Calculated volume per atom and density of crystals of three elements

This table covers 15 crystals of three elements. Their volume per atom and density were calculated with PET-MAD-S 1.6 using UPET 0.3.1.

| crystal | volume per atom (Å³) | density (g/cm³) |
|---|---|---|
| NaLuS2 (R-3m) | 21.53 | 5.1 |
| LuTaO4 (C2/c) | 11.78 | 9.9 |
| ZrW2C3 (P-3m1) | 11.13 | 12.3 |
| Na2LiS3 (Amm2) | 20.63 | 2.0 |
| SiGe2C (Pmm2) | 16.73 | 4.6 |
| HfTi3O8 (Amm2) | 11.00 | 5.7 |
| Ti2NbCo9 (Cmmm) | 11.29 | 8.8 |
| ZrTi2N3 (P-3m1) | 10.41 | 6.1 |
| YAlN2 (P4/mmm) | 12.05 | 5.0 |
| KZnAs (P-6m2) | 26.35 | 3.8 |
| ZnSiO3 (R3c) | 8.39 | 5.6 |
| HfGe3O8 (Cmmm) | 10.11 | 7.2 |
| KSn2Br5 (I4/mcm) | 32.47 | 4.3 |
| AlMoSi (P3_212) | 14.15 | 5.9 |
| NaSnSb (P6_3mc) | 31.27 | 4.7 |

The volume per atom ranges from 8.39 Å³ for ZnSiO3 to 32.47 Å³ for KSn2Br5. A larger volume per atom goes, on the whole, with a lower density. Compared with ZnSiO3, LuTaO4 has a larger volume per atom, 11.78 Å³ against 8.39 Å³. Even so, its density of 9.9 g/cm³ is higher than that of ZnSiO3, 5.6 g/cm³. Although LuTaO4 has the larger volume per atom, it is the denser of the two because its atoms are heavier on average: 70.0 u against 28.3 u for ZnSiO3. Density is the mean atomic mass divided by the volume per atom, so the heavier atoms outweigh the extra room. The 3 crystals that contain sodium have a mean volume per atom of 24.48 Å³. The others average 14.65 Å³. Close in volume per atom at 11.13 Å³ and 11.00 Å³, ZrW2C3 and HfTi3O8 stand well apart in density, at 12.3 g/cm³ and 5.7 g/cm³.